# Crystals that contain cobalt: degree of spin polarisation near the Fermi level, density of states near the Fermi level and net spin moment per atom

The numbers below are calculated, not measured. They give degree of spin polarisation near the Fermi level, density of states near the Fermi level and net spin moment per atom for 10 crystals that contain cobalt, from rSCAN runs in GPAW. Before these runs, the structures were relaxed with a different method, PBE. The mean atomic mass follows from the formula alone. The calculations don't give it.

```
crystal,structure,degree of spin polarisation (%),DOS within 0.2 eV of the Fermi level (states/eV per atom),mean atomic mass (u),net moment per atom (μB)
Ga2Fe3Co3C,P4mm,16.75,0.5,55.1,1.17
CoNiCu2,P3m1,58.44,0.7,61.2,0.63
Co3Ni2Ag,P-3m1,72.15,1.0,67.0,1.17
LaCo2As2,I4/mmm,5.86,0.6,81.3,0.40
MnCoB2,Amm2,30.43,0.5,33.9,0.60
FeCoNi2B4,Pmm2,5.20,0.3,34.4,0.23
Co3Ni2Cu,P-3m1,67.72,0.9,59.6,1.14
CoPt,P4/mmm,61.64,0.8,127.0,1.22
FeCoB2,Amm2,27.23,0.6,34.1,0.26
TiTaCoRu,P4mm,45.12,0.5,97.2,0.44
```

Crystals with a larger net spin moment per atom mostly have a higher degree of spin polarisation near the Fermi level as well. It's a tendency, not a rule. The trend breaks for Ga2Fe3Co3C and TiTaCoRu. Their net spin moments per atom are 1.17 μB and 0.44 μB, their degrees of spin polarisation near the Fermi level 16.75 % and 45.12 %. So Ga2Fe3Co3C has the larger net spin moment per atom but a lower degree of spin polarisation near the Fermi level.